# Comparing maximum zone-centre phonon frequency without LO shift, density and minimum optical phonon frequency across crystals of space group P3m1 that contain carbon

Here we have calculated the maximum zone-centre phonon frequency without LO shift, density and minimum optical phonon frequency for 14 crystals of space group P3m1 that contain carbon, using SevenNet-l3i5 as the method and SevenNet 0.13.0 as the program, and collected the results in a table.

| crystal | max. phonon at Γ, no LO shift (cm⁻¹) | density (g/cm³) | min. optical phonon at Γ (cm⁻¹) |
|---|---|---|---|
| HfWC | 530 | 14.6 | 119.16 |
| HfTaC | 557 | 13.6 | 111.75 |
| HfNbCN | 798 | 10.5 | 152.58 |
| TiTaC | 641 | 9.7 | 182.57 |
| TaCr2MoCN3 | 702 | 9.2 | 36.63 |
| HfCr2CN2 | 649 | 9.0 | -175.66 |
| HfTi2CN2 | 572 | 8.2 | 129.16 |
| Nb5MoC3N3 | 774 | 8.0 | 65.81 |
| HfSi2CN2 | 833 | 6.9 | -191.91 |
| TiNbC | 577 | 6.1 | 196.74 |
| GeSn2C5 | 1180 | 6.0 | -525.79 |
| Ti3V3Si2C4 | 647 | 4.9 | 66.95 |
| Zr3Si5C8 | 818 | 4.1 | 15.82 |
| ZrSi7C8 | 887 | 3.5 | 40.01 |

As a rule of thumb for this table, a higher minimum optical phonon frequency mostly comes with a lower maximum zone-centre phonon frequency without LO shift, even if not every pair of crystals follows it. The comparison of HfNbCN with Ti3V3Si2C4 goes against the trend. Although HfNbCN has the higher minimum optical phonon frequency of the two, 152.58 cm⁻¹ rather than 66.95 cm⁻¹, its maximum zone-centre phonon frequency without LO shift is higher: 798 cm⁻¹ against 647 cm⁻¹. If we separate the crystals that contain titanium from the others, we find a mean minimum optical phonon frequency of 143.85 cm⁻¹ for these 4 and -35.16 cm⁻¹ for the remaining ones. Before moving on, check the sign of every phonon frequency in the table. A negative entry is the usual way of writing an imaginary frequency, and such a frequency means the structure is not stable in this form. We should add that calculations alone do not show whether all of these crystals can be made. Several of them are so far purely theoretical.